**Crystals of space group Pm that contain silicon and their mean nearest-neighbour distance and density of states near the Fermi level**

SIESTA was used with PBE for all entries. The table holds mean nearest-neighbour distance and density of states near the Fermi level. It covers 7 crystals of space group Pm that contain silicon.

| crystal | mean nearest-neighbour distance (Å) | DOS within 0.2 eV of the Fermi level (states/eV per atom) |
|---|---|---|
| PdPt2IrSi4 | 2.43 | 0.25 |
| CoNi2IrSi4 | 2.32 | 0.38 |
| CoCuSiGe | 2.34 | 0.39 |
| Zr3NiSi4 | 2.51 | 0.56 |
| Pt5RuSiGe2 | 2.46 | 0.57 |
| Zr3MoSi4 | 2.57 | 0.58 |
| Ti3PtSi4 | 2.49 | 0.65 |

Compare the mean nearest-neighbour distance with the density of states near the Fermi level. Crystals with a larger mean nearest-neighbour distance mostly have a higher density of states near the Fermi level too. This is a tendency, not a rule. Not every pair fits. PdPt2IrSi4 has the larger mean nearest-neighbour distance, 2.43 Å compared with 2.32 Å for CoNi2IrSi4. Its density of states near the Fermi level, 0.25 states/eV per atom, is lower than the 0.38 states/eV per atom of CoNi2IrSi4. Among these crystals, Zr3MoSi4 has the largest mean nearest-neighbour distance. CoNi2IrSi4 has the smallest one. Some crystals in this list exist only on paper. Whether the others can all be made is not shown by these calculations.